# Calculated values of formation energy and mean nearest-neighbour distance for crystals that contain molybdenum

Calculations with rev-vdW-DF2 in CP2K 2026.2 yield the formation energy and mean nearest-neighbour distance for 18 crystals that contain molybdenum. These values make up the table. The column of mean atomic masses is taken from the formulas rather than computed.

```
crystal,formation energy (eV/atom),mean nearest-neighbour distance (Å),mean atomic mass (u)
ReWMoS6 (Cm),-0.87,2.41,73.15
AlMo (Cmmm),-0.10,2.70,61.47
HfWMo2Se8 (Pmm2),-0.70,2.57,98.83
Ta2Nb2WMoC3N3 (Cm),-0.81,2.18,75.46
NbMoTe2Se2 (P3m1),-0.50,2.66,100.33
MoS3 (P4/ncc),-0.47,2.19,48.03
Mo3SnTe6Se2 (Cm),-0.12,2.70,110.84
TiMoTe3Se (P3m1),-0.54,2.71,100.93
Ta5MoN6 (Pmm2),-1.32,2.21,90.40
ZrMo2SnS8 (P2),-0.84,2.46,54.86
PtWMo2 (P4/mmm),-0.08,2.79,142.71
HfMoTe3Se (P3m1),-0.60,2.77,122.70
AgMo (Pmma),0.50,2.68,101.91
Mo4TeSe4S3 (Pm),-0.72,2.50,76.96
TiMoTe2S2 (P3m1),-0.80,2.56,77.19
Ta3Mo (Fm-3m),-0.07,2.82,159.70
PdMoGe (P4/nmm),-0.06,2.62,91.67
Hf2WMoSe8 (Pmm2),-0.80,2.60,105.71
```

The mean atomic mass and the mean nearest-neighbour distance mostly rise together in this table. The tendency does not hold for HfWMo2Se8 and AlMo. Although the mean atomic mass is higher for HfWMo2Se8, at 98.83 u compared with 61.47 u, its mean nearest-neighbour distance of 2.57 Å is smaller than the 2.70 Å of AlMo. Of all crystals in the table, Ta3Mo has the largest mean nearest-neighbour distance, at 2.82 Å. The smallest mean nearest-neighbour distance belongs to Ta2Nb2WMoC3N3, at 2.18 Å.